**A table of crystals of space group P3m1 and their density of states near the Fermi level, formation energy and mean nearest-neighbour distance**

Here are 8 crystals of space group P3m1 with their density of states near the Fermi level, formation energy and mean nearest-neighbour distance. None of these numbers were measured. They come from PBE calculations run in CP2K. One column needs no calculation. The mean atomic mass comes straight from the formula.

```
crystal,DOS within 0.2 eV of the Fermi level (states/eV per atom),formation energy (eV/atom),mean nearest-neighbour distance (Å),mean atomic mass (u)
Si5Pb3,0.25,0.3030,2.51,95
GaCdGeH,0.25,0.2512,2.10,64
In4Sb3As,0.05,-0.1175,2.80,112
In3Sb2P,0.07,-0.1231,2.73,103
TaNbC,0.29,-0.6083,2.19,95
TiNbV2N4,0.49,-1.1536,2.01,37
YAuTeO,0.32,-1.3351,2.43,107
HfTiNbN3,0.40,-1.5279,2.18,60
```

In most cases, the crystal with the larger mean nearest-neighbour distance also has the higher mean atomic mass. Si5Pb3 and YAuTeO go against the trend. The mean nearest-neighbour distance is 2.51 Å for Si5Pb3 and 2.43 Å for YAuTeO. But the mean atomic mass is 95 u for Si5Pb3 and 107 u for YAuTeO, so it is lower for Si5Pb3. The mean nearest-neighbour distance ranges from 2.01 Å for TiNbV2N4 up to 2.80 Å for In4Sb3As. Similar mean nearest-neighbour distance does not mean similar mean atomic mass. TaNbC and HfTiNbN3 show this, with a mean nearest-neighbour distance of 2.19 Å and 2.18 Å but a mean atomic mass of 95 u and 60 u.